Calculated effective electron mass and formation energy of crystals that contain oxygen

Below are the effective electron mass and formation energy for 19 crystals that contain oxygen. I obtained every value from PBEsol calculations run in VASP.

\begin{tabular}{lrrr}
\hline
crystal & structure & electron mass (mₑ) & formation energy (eV/atom) \\
\hline
CsRb6Na5O12 & Pmm2 & 1.99 & -1.03 \\
TiO2 & P2\_1/c & 1.83 & -3.14 \\
La2Hf2O7 & Cmc2\_1 & 1.16 & -3.64 \\
RbSbO2 & C2/c & 1.05 & -1.58 \\
Ag2TeO3 & C2/m & 1.02 & -0.50 \\
KLi2CuO2 & I4mm & 0.90 & -1.34 \\
LaTiAgO4 & I4mm & 0.82 & -2.63 \\
BiSbO3 & R-3 & 0.75 & -1.28 \\
Sr2TiSnO6 & I4/m & 0.62 & -2.81 \\
Zr3HfO8 & C222 & 0.61 & -3.55 \\
MgHg7O8 & Cm & 0.59 & -0.55 \\
LiBiO3 & R-3 & 0.35 & -1.28 \\
MoTeO6 & P4mm & 0.34 & -1.41 \\
SrGe2O5 & P-1 & 0.33 & -2.18 \\
ZnAl2O4 & Cmcm & 0.33 & -2.57 \\
AlGaBi2O6 & P-6m2 & 0.28 & -1.77 \\
MgScGa3CdO8 & R3m & 0.27 & -2.25 \\
ScAlBi2O6 & C2/m & 0.22 & -2.19 \\
Mg2Zn3CdO6 & R3 & 0.20 & -1.81 \\
\hline
\end{tabular}

In this table, the formation energy and the effective electron mass show no clear connection. I find the highest formation energy for Ag2TeO3, at −0.50 eV/atom, and the lowest formation energy for La2Hf2O7, at −3.64 eV/atom. The 3 crystals that contain titanium have a mean formation energy of −2.86 eV/atom, while the others average −1.81 eV/atom.